Calculations with r2SCAN, run in VASP, supply the volume per atom and density of the 16 crystals of three elements in the table. The mean atomic mass in the table follows from the formula and not from the calculations.

| crystal | structure | volume per atom (Å³) | density (g/cm³) | mean atomic mass (u) |
|---|---|---|---|---|
| Mg6Sb3As | Cm | 24.96 | 3.9 | 58.6 |
| Ti3Al8Mo | Imm2 | 15.46 | 4.1 | 38.0 |
| GeSnO4 | I-4m2 | 12.05 | 5.9 | 42.6 |
| Zr3TiN4 | P4/mmm | 11.54 | 6.8 | 47.2 |
| Al2BAs3 | I-4m2 | 19.70 | 4.1 | 48.3 |
| Sr2ZnAs2 | I4/mmm | 32.00 | 4.1 | 78.1 |
| MgZn4O5 | Imm2 | 11.85 | 5.1 | 36.6 |
| Ta6NbC7 | R-3m | 11.16 | 13.4 | 90.2 |
| ZnCd3Te4 | Cmmm | 27.63 | 6.9 | 114.1 |
| Zr4NbN5 | R-3m | 11.78 | 7.4 | 52.8 |
| Ta2Nb3C5 | C2/m | 11.22 | 10.4 | 70.1 |
| Ca2PbO4 | Pbam | 13.91 | 6.0 | 50.2 |
| K2ZrO3 | Pnma | 17.85 | 3.4 | 36.2 |
| CeHf3Si4 | Pm | 18.36 | 8.9 | 98.5 |
| Ta3NbC4 | Pmmm | 11.18 | 12.7 | 85.5 |
| CoNi4Si10 | I4/mmm | 12.79 | 5.0 | 38.3 |

Sr2ZnAs2 has the largest volume per atom in the table, 32.00 Å³, and Ta6NbC7 the smallest, 11.16 Å³. As a rule, the crystals with the higher density show the smaller volume per atom. Compare CeHf3Si4 with MgZn4O5: the density of CeHf3Si4, 8.9 g/cm³, exceeds that of MgZn4O5, 5.1 g/cm³, yet the volume per atom of CeHf3Si4, 18.36 Å³, is larger than the 11.85 Å³ of MgZn4O5. Heavier atoms make CeHf3Si4 denser than MgZn4O5, despite its larger volume per atom. Its mean atomic mass reaches 98.5 u, while that of MgZn4O5 is 36.6 u. For Zr3TiN4 the density is 6.8 g/cm³ and for ZnCd3Te4 it is 6.9 g/cm³, almost the same, but the volume per atom reaches 11.54 Å³ and 27.63 Å³ respectively. A mean volume per atom of 25.55 Å³ characterizes the 3 crystals that contain arsenic, while the remaining crystals average 14.37 Å³.